Here you will find 6 crystals that contain titanium, each with its density of states near the Fermi level, maximum zone-centre phonon frequency without LO shift and volume per atom as calculated in VASP at the optB86b-vdW level.

| crystal | structure | DOS within 0.2 eV of the Fermi level (states/eV per atom) | max. phonon at Γ, no LO shift (cm⁻¹) | volume per atom (Å³) |
|---|---|---|---|---|
| TiN | rock salt | 0.4 | 527 | 9.48 |
| TiC | rock salt | 0.1 | 526 | 10.07 |
| TiSi | Cmmm | 0.6 | 359 | 14.43 |
| TiAl | WC type | 1.2 | 340 | 16.43 |
| TiAs | NiAs type | 0.8 | 272 | 17.53 |
| TiS2 | rutile | 0.1 | 401 | 19.35 |

As a rule, the maximum zone-centre phonon frequency without LO shift goes down as the density of states near the Fermi level goes up, though not in every case. It does not hold for TiN and TiS2. Here the crystal with the higher density of states near the Fermi level, TiN (0.4 states/eV per atom against 0.1 states/eV per atom), is also the one whose maximum zone-centre phonon frequency without LO shift is higher (527 cm⁻¹ against 401 cm⁻¹).